Using PBEsol as implemented in Quantum ESPRESSO 7.5, we obtain the Poisson's ratio and formation energy of 12 crystals that contain copper, shown in the table. We take the mean atomic mass from the formula, so it does not depend on the calculations.

```
crystal,Poisson's ratio,formation energy (eV/atom),mean atomic mass (u)
TiTaCu2 (Heusler),0.424,0.0756,89.0
ZnCu (CsCl type),0.374,-0.1023,64.5
Al2CuAu (P2/m),0.374,-0.2083,78.6
Cu3Ir (Cu3Au type),0.366,0.1239,95.7
CuIr (P4/mmm),0.358,0.2781,127.9
AlCu2Ru (F-43m),0.357,-0.1409,63.8
ScGaCu2O4 (R-3m),0.352,-1.8815,38.2
Zn3CuO4 (Pm-3m),0.351,-1.1388,40.5
TiAlCu (P3m1),0.324,-0.0727,46.1
ZnBe2Cu3 (P-3m1),0.324,-0.0747,45.7
AlCu (NiAs type),0.311,-0.0314,45.3
YCuO3 (cubic perovskite),0.309,-1.9224,40.1
```

In most cases, the crystal with the higher mean atomic mass also has the higher Poisson's ratio. Compared with ScGaCu2O4, AlCu has a higher mean atomic mass (45.3 u against 38.2 u) but a lower Poisson's ratio (0.311 against 0.352), contrary to the trend. Another exception involves CuIr and ZnCu. The mean atomic mass of CuIr is higher, at 127.9 u compared with 64.5 u, but its Poisson's ratio of 0.358 is lower than the 0.374 of ZnCu. TiTaCu2 has the highest Poisson's ratio in the table (0.424), and YCuO3 has the lowest Poisson's ratio (0.309).